We have now calculated the distance to the site's neighbours, substitution energy and density of states near the Fermi level for 12 iron-doped crystals, using r2SCAN in the unnamed code, and the results are collected in the table.

```json
[
  {"crystal": "AuSn", "crystal structure": "NiAs type", "defect": "Fe-doped, cell of 32 atoms", "mean distance to neighbours (Å)": 2.7603, "substitution energy (eV)": 0.822, "DOS within 0.4 eV of the Fermi level (states/eV per atom)": 0.34},
  {"crystal": "Sb", "crystal structure": "R-3m", "defect": "Fe-doped, cell of 32 atoms", "mean distance to neighbours (Å)": 2.7203, "substitution energy (eV)": 2.538, "DOS within 0.4 eV of the Fermi level (states/eV per atom)": 0.29},
  {"crystal": "MnAl12", "crystal structure": "Im-3", "defect": "Fe-doped, cell of 52 atoms", "mean distance to neighbours (Å)": 2.6446, "substitution energy (eV)": 0.184, "DOS within 0.4 eV of the Fermi level (states/eV per atom)": 0.27},
  {"crystal": "Ni9Sn2Sb", "crystal structure": "P4/mmm", "defect": "Fe-doped, cell of 48 atoms", "mean distance to neighbours (Å)": 2.6224, "substitution energy (eV)": 0.642, "DOS within 0.4 eV of the Fermi level (states/eV per atom)": 0.62},
  {"crystal": "PtTe2", "crystal structure": "CdI2 type", "defect": "Fe-doped, cell of 27 atoms", "mean distance to neighbours (Å)": 2.5709, "substitution energy (eV)": 1.281, "DOS within 0.4 eV of the Fermi level (states/eV per atom)": 0.34},
  {"crystal": "Co2Si", "crystal structure": "Pnma", "defect": "Fe-doped, cell of 24 atoms", "mean distance to neighbours (Å)": 2.5236, "substitution energy (eV)": 0.392, "DOS within 0.4 eV of the Fermi level (states/eV per atom)": 0.64},
  {"crystal": "CoNiPt2Si4", "crystal structure": "Pm", "defect": "Fe-doped, cell of 32 atoms", "mean distance to neighbours (Å)": 2.5115, "substitution energy (eV)": 0.457, "DOS within 0.4 eV of the Fermi level (states/eV per atom)": 0.24},
  {"crystal": "MoP", "crystal structure": "WC type", "defect": "Fe-doped, cell of 36 atoms", "mean distance to neighbours (Å)": 2.4173, "substitution energy (eV)": 1.421, "DOS within 0.4 eV of the Fermi level (states/eV per atom)": 0.39},
  {"crystal": "In2Ni3Se2", "crystal structure": "R-3m", "defect": "Fe-doped, cell of 28 atoms", "mean distance to neighbours (Å)": 2.3288, "substitution energy (eV)": 0.490, "DOS within 0.4 eV of the Fermi level (states/eV per atom)": 0.43},
  {"crystal": "CoPdIr2Si8", "crystal structure": "Cmmm", "defect": "Fe-doped, cell of 24 atoms", "mean distance to neighbours (Å)": 2.3163, "substitution energy (eV)": 1.296, "DOS within 0.4 eV of the Fermi level (states/eV per atom)": 0.31},
  {"crystal": "ZrNi2Si2", "crystal structure": "I4/mmm", "defect": "Fe-doped, cell of 25 atoms", "mean distance to neighbours (Å)": 2.2485, "substitution energy (eV)": 0.964, "DOS within 0.4 eV of the Fermi level (states/eV per atom)": 0.56},
  {"crystal": "Hf3Ru2", "crystal structure": "P6_3/m", "defect": "Fe-doped, cell of 30 atoms", "mean distance to neighbours (Å)": 2.2024, "substitution energy (eV)": 0.387, "DOS within 0.4 eV of the Fermi level (states/eV per atom)": 0.73}
]
```

Fe-doped Sb comes out on top for substitution energy with 2.538 eV, while Fe-doped MnAl12 sits at the bottom with 0.184 eV. We see no clear relation between the density of states near the Fermi level and the substitution energy in this table. We treat the defects as neutral, with energies given for exchange of atoms with the pure elements.